Density, volume per atom and formation energy in a set of crystals that contain rhenium

For 9 crystals that contain rhenium, the density, volume per atom and formation energy given below were calculated with rev-vdW-DF2 using Quantum ESPRESSO. Only the mean atomic mass is taken from the formula. The other values are calculated.

| crystal | structure | density (g/cm³) | volume per atom (Å³) | mean atomic mass (u) | formation energy (eV/atom) |
|---|---|---|---|---|---|
| ReTe2 | Pa-3 | 10.414 | 23.5 | 147 | 0.2844 |
| PdReTe4 | P-3m1 | 8.751 | 25.4 | 134 | 0.0774 |
| NbReTe2Se2 | P-6m2 | 8.098 | 23.7 | 115 | -0.2262 |
| ReTeS | P-6m2 | 9.050 | 21.2 | 115 | -0.0269 |
| ReWSe4 | P-6m2 | 9.311 | 20.4 | 114 | -0.3100 |
| TaReSe2S2 | P3m1 | 8.255 | 19.8 | 98 | -0.6411 |
| ReMoSn2Se8 | P3m1 | 6.956 | 22.9 | 96 | -0.1608 |
| Re2Mo2Se7S | P3m1 | 8.024 | 19.8 | 96 | -0.4247 |
| ReWS4 | C2/m | 7.776 | 17.7 | 83 | -0.6911 |

Crystals with a larger volume per atom mostly have a higher formation energy as well. NbReTe2Se2 and ReTeS go against this tendency: NbReTe2Se2 has the larger volume per atom (23.7 Å³ against 21.2 Å³), yet its formation energy, -0.2262 eV/atom, is lower than that of ReTeS, -0.0269 eV/atom. The 4 crystals that contain tellurium have a mean formation energy of 0.0272 eV/atom, the others one of -0.4455 eV/atom.